### Data for point defects in crystals that contain silicon: maximum atomic spin moment and maximum atomic orbital moment

The table below lists the maximum atomic spin moment and maximum atomic orbital moment of 14 point defects in crystals that contain silicon, as I calculated them with PBEsol+SOC in VASP 6.6.1. Before the calculations, the crystal structures had been relaxed with HSE06.

| crystal | crystal structure | defect | max. spin moment of an atom (μB) | max. orbital moment of an atom (μB) |
|---|---|---|---|---|
| Lu2Si2O7 | P4_12_12 | Si vacancy, cell of 43 atoms | 0.71 | 0.01 |
| Ni2SiO4 | spinel | Pt-doped, cell of 28 atoms | 1.55 | 0.15 |
| ZrSiO4 | I4_1/amd | V-doped, cell of 48 atoms | 0.99 | 0.03 |
| SiGe4SnN8 | I-4 | Ge vacancy, cell of 27 atoms | 0.52 | 0.00 |
| Si3Bi2O9 | P6_3/m | Ti-doped, cell of 28 atoms | 0.79 | 0.00 |
| ZnSiO3 | R3m | 4.76% N | 0.49 | 0.00 |
| Si3Sn3N8 | C2 | Sn vacancy (site 2 of 2), cell of 27 atoms | 0.51 | 0.00 |
| Cu2SiS3 | Cc | 25% V | 1.08 | 0.02 |
| CdSiP2 | I-42d | Mn-doped, cell of 40 atoms | 4.08 | 0.01 |
| HfSiO4 | I4_1/amd | 25% V | 1.00 | 0.04 |
| SiN2 | Pa-3 | Rh-doped, cell of 48 atoms | 0.42 | 0.00 |
| SiO2 | P3_221 | Mg-doped, cell of 27 atoms | 0.38 | 0.00 |
| Si3N4 | P31c | Mg-doped, cell of 28 atoms | 0.39 | 0.00 |
| Y2Si2O7 | C2/m | B-doped, cell of 33 atoms | 0.53 | 0.00 |

The maximum atomic spin moment of Mn-doped CdSiP2, 4.08 μB, is the largest in the table, and that of Mg-doped SiO2, 0.38 μB, is the smallest. In most pairs of crystals, the one with the larger maximum atomic orbital moment also has the larger maximum atomic spin moment. One deviation concerns HfSiO4 with 25% V and Mn-doped CdSiP2: with 0.04 μB against 0.01 μB, HfSiO4 with 25% V has the larger maximum atomic orbital moment, yet its maximum atomic spin moment, 1.00 μB, is smaller than the 4.08 μB of Mn-doped CdSiP2.